Sulfur-doped crystals compared by maximum atomic spin moment and gap between filled and empty levels

Here we compare 10 sulfur-doped crystals. We calculate their maximum atomic spin moment and gap between filled and empty levels with PBE, using VASP.

```
crystal,crystal structure,defect,max. spin moment of an atom (μB),gap between filled and empty levels (eV)
MgCl2,P4_2/mnm,"S-doped, −1% biaxial strain in the (001) plane, cell of 24 atoms",0.517,1.069
NaCl,rock salt,"S-doped, cell of 32 atoms",0.478,0.000
Na3ICl2,P-3m1,"S-doped, cell of 24 atoms",0.426,0.000
Cs2SnI6,Fm-3m,"S-doped, cell of 36 atoms",0.376,0.000
B6P,R-3m,"S-doped, cell of 28 atoms",0.313,0.022
B3SbAs2,Cm,"S-doped, cell of 36 atoms",0.301,0.168
Zn2PI,–,"S-doped, sheet, cell of 36 atoms",0.263,0.295
GaBP2,R3m,"S-doped, +1.6% biaxial strain in the (0001) plane, cell of 28 atoms",0.224,0.000
Na4AgCl5,Immm,"S-doped, cell of 30 atoms",0.200,0.213
ScAlN2,P3m1,"S-doped, cell of 36 atoms",0.174,0.000
```

The gap between filled and empty levels does not follow the maximum atomic spin moment in any clear way across these crystals.